## Calculated volume per atom and density of crystals of two elements

Unnamed-code calculations with PBEsol give the volume per atom and density listed here for 13 crystals of two elements. The atomic mass column is taken from the chemical formula alone.

```
crystal     structure  mean atomic mass (u)  volume per atom (Å³)  density (g/cm³)
SiO2           P6_222                 20.03                 13.80             2.41
MnS          wurtzite                 43.50                 19.99             3.61
Ti3O4            Cmmm                 29.66                  9.96             4.95
BAs               R3m                 42.87                 13.55             5.25
GaO          P6_3/mmc                 42.86                 13.23             5.38
MoS2     3R-MoS2 type                 53.36                 16.21             5.47
BiP           WC type                119.98                 24.03             8.29
PdGe        rock salt                 89.53                 16.86             8.82
WTe2         P4_2/mnm                146.35                 25.94             9.37
WTe       zinc blende                155.72                 27.36             9.45
PtP          wurtzite                113.03                 18.42            10.19
Ta2Si       CdI2 type                129.99                 17.16            12.58
ScIr3      Cu3Au type                155.40                 14.80            17.44
```

The volume per atom and the mean atomic mass tend to rise together: a larger volume per atom mostly comes with a higher mean atomic mass. The trend fails for MnS against ScIr3. Volume per atom: 19.99 Å³ and 14.80 Å³. Mean atomic mass: 43.50 u and 155.40 u. So MnS has the larger volume per atom, yet its mean atomic mass is lower. The volume per atom is largest for WTe, at 27.36 Å³, and smallest for Ti3O4, at 9.96 Å³.